For 10 point defects in crystals that contain mercury, the change in volume per atom and gap between filled and empty levels were calculated with PBE+D3(BJ) in VASP 6.6.1. The results are given in the following table.

```
crystal	crystal structure	defect	change in volume (%)	gap between filled and empty levels (eV)
LiHgP	R3m	12.5% Se, +3% biaxial strain in the (111) plane	1.37	0.00
Hg3AsSe4I	P6_3mc	Sb-doped, cell of 36 atoms	0.32	0.00
HgO	Pnma	F-doped, cell of 32 atoms	-1.33	0.00
Hg3SeS2	C2	P-doped, cell of 24 atoms	-1.66	0.00
Hg2SiO4	Fddd	Sb-doped, cell of 28 atoms	2.86	0.00
CdHgI4	P-4m2	12.5% Te	-2.18	0.05
HgIBr	P-4m2	25% Te	-0.22	0.06
CdHgBr4	P-4m2	S-doped, +0.75% biaxial strain in the (001) plane, cell of 24 atoms	-1.97	0.17
Hg3TeS2	C2	Se-doped, cell of 24 atoms	0.70	0.63
HgS	P3_221	Se-doped, cell of 24 atoms	0.83	1.15
```

Averaged over the 3 crystals that contain sulfur, the gap between filled and empty levels is 0.59 eV. For the others, the average is 0.04 eV. The values of change in volume per atom do not follow those of gap between filled and empty levels in any recognizable pattern here.